The Fermi velocity and density in this table come from optB88-vdW calculations in VASP and cover 10 crystals that contain copper.

| crystal | structure | mean Fermi velocity (×10⁵ m/s) | density (g/cm³) |
|---|---|---|---|
| Cu2O | antifluorite | 1.1 | 6.94 |
| Ti3Cu | Cu3Au type | 1.7 | 5.56 |
| NiCu | R-3m | 3.4 | 9.02 |
| Cu2Rh | CdI2 type | 3.6 | 9.92 |
| TiCu | P4/nmm | 3.9 | 6.47 |
| Cu2Ir | CdI2 type | 4.1 | 13.49 |
| InCuPd2 | P3m1 | 5.6 | 9.92 |
| NiCu2Sb | Heusler | 6.0 | 8.78 |
| Al2CuAg | P3m1 | 8.9 | 5.99 |
| AlCuAg | P3m1 | 9.4 | 7.22 |

In this set, Fermi velocity and density do not seem to be related in any clear way. Of all entries, AlCuAg has the highest Fermi velocity, at 9.4 ×10⁵ m/s, and Cu2O has the lowest, at 1.1 ×10⁵ m/s.